# Band gap and formation energy of crystals that contain barium

Here we give the band gap and formation energy of 16 crystals that contain barium. The values come from PBEsol calculations in Quantum ESPRESSO. Note one point about the mean atomic mass. It is taken from the formula, not calculated.

| crystal | mean atomic mass (u) | band gap (eV) | formation energy (eV/atom) |
|---|---|---|---|
| BaSrZrTiO6 (I-4) | 46.00 | 2.537 | −3.309 |
| Ba2HF3 (R3m) | 55.44 | 4.033 | −3.044 |
| BaSrV2O6 (Fm-3m) | 42.28 | 0.000 | −2.837 |
| BaSr4O5 (Immm) | 56.78 | 2.430 | −2.762 |
| Ba2CdB6O12 (R-3) | 30.66 | 4.420 | −2.558 |
| BaMo2PbO8 (I-4) | 55.37 | 3.149 | −2.232 |
| BaSrCuO3 (Imm2) | 56.08 | 0.000 | −2.084 |
| BaSrRu2O6 (Amm2) | 52.31 | 0.000 | −1.809 |
| BaNbS3 (P6_3/mmc) | 65.28 | 0.000 | −1.563 |
| BaAg2O2 (I4_1/amd) | 77.01 | 1.851 | −1.154 |
| Ba3V4Pb3S16 (C2/m) | 67.32 | 0.890 | −1.000 |
| Ba5Bi3 (P6_3/mcm) | 164.20 | 0.000 | −0.924 |
| BaCuAs (P-6m2) | 91.93 | 0.000 | −0.759 |
| BaMnSb2 (I4/mmm) | 108.95 | 0.000 | −0.526 |
| BaGe5 (Imma) | 83.41 | 0.000 | −0.255 |
| BaNaInP2 (P-4m2) | 67.42 | 0.000 | −0.190 |

The formation energy is highest for BaNaInP2 (−0.190 eV/atom) and lowest for BaSrZrTiO6 (−3.309 eV/atom). As a rule, the mean atomic mass is higher where the formation energy is higher. The rule does not always hold. Among the departures from this tendency is BaSrRu2O6. Its formation energy of −1.809 eV/atom exceeds the −2.762 eV/atom of BaSr4O5, whereas its mean atomic mass (52.31 u) is lower than the 56.78 u found for BaSr4O5. Split the table in two. The 8 crystals that contain oxygen have a mean formation energy of −2.343 eV/atom. The remaining ones average −1.033 eV/atom.

These calculations do not show whether all of these crystals can be made. Some of them exist only on paper.